We worked through 9 crystals of two elements in FLEUR MaX-R8.1, computing the c-axis product of resistivity and mean free path and Drude plasma energy of each with PBEsol, and the results went into the table below.

| crystal | c-axis product of resistivity and mean free path (×10⁻¹⁶ Ω m²) | Drude plasma energy (eV) |
|---|---|---|
| MoC (WC type) | 18.442 | 4.29 |
| HfTi (WC type) | 12.354 | 3.85 |
| TaAl (P4/mmm) | 9.564 | 5.34 |
| AlAg (R-3m) | 11.795 | 8.08 |
| TiGa (P4/mmm) | 12.235 | 4.97 |
| CuPt (R-3m) | 14.484 | 7.08 |
| NbP (WC type) | 30.718 | 2.26 |
| WN (WC type) | 4.807 | 8.54 |
| NiRu (P4/mmm) | 4.495 | 7.53 |

Of all the crystals, NbP had the largest c-axis product of resistivity and mean free path, 30.718 ×10⁻¹⁶ Ω m², and NiRu had the smallest c-axis product of resistivity and mean free path, 4.495 ×10⁻¹⁶ Ω m². When we lined up Drude plasma energy against c-axis product of resistivity and mean free path, the crystals with a higher Drude plasma energy mostly had a smaller c-axis product of resistivity and mean free path, though not in every case. Take CuPt and TiGa. CuPt had a higher Drude plasma energy (7.08 eV vs. 4.97 eV) but a larger c-axis product of resistivity and mean free path (14.484 ×10⁻¹⁶ Ω m² vs. 12.235 ×10⁻¹⁶ Ω m²), which went against the trend.